## A table of band gap, maximum atomic spin moment and lattice parameter a for crystals of space group R3 that contain chlorine

To get a feel for how such data can be read, we start from a table of 9 crystals of space group R3 that contain chlorine. Their band gap, maximum atomic spin moment and lattice parameter a were calculated with rev-vdW-DF2 in VASP. We should keep in mind that the mean atomic mass is fixed by the formula and is therefore not a calculated result.

| crystal | mean atomic mass (u) | band gap (eV) | max. spin moment of an atom (μB) | a (Å) |
|---|---|---|---|---|
| CrAlCl6 | 36.5 | 1.9 | 2.8 | 5.9432 |
| TiNiCl6 | 39.9 | 1.2 | 1.4 | 5.9801 |
| FeRuCl6 | 46.2 | 0.0 | 3.6 | 5.9910 |
| MnSiCl6 | 37.0 | 1.6 | 4.4 | 6.0929 |
| NiSnCl6 | 48.8 | 1.3 | 1.4 | 6.1492 |
| MnGeCl6 | 42.5 | 0.8 | 4.4 | 6.1626 |
| CrFeBr3Cl3 | 56.7 | 0.4 | 3.7 | 6.2082 |
| MnSnCl6 | 48.3 | 1.1 | 4.4 | 6.3220 |
| MnPbCl6 | 59.4 | 1.2 | 2.8 | 6.6604 |

If we sort the table by lattice parameter a, MnPbCl6 comes out on top with 6.6604 Å, and CrAlCl6 sits at the bottom with 5.9432 Å. There is a clear trend between the mean atomic mass and the lattice parameter a. On the whole, the crystals with a higher mean atomic mass also show a larger lattice parameter a. We should not expect the rule to hold for every pair. For TiNiCl6 and MnSiCl6, the mean atomic mass values are 39.9 u and 37.0 u, so TiNiCl6 has the higher one, but the lattice parameter a values are 5.9801 Å and 6.0929 Å, and the lattice parameter a of TiNiCl6 is smaller. If we separate the crystals that contain manganese from the others, we find a mean lattice parameter a of 6.3095 Å for these 4 and 6.0543 Å for the remaining ones.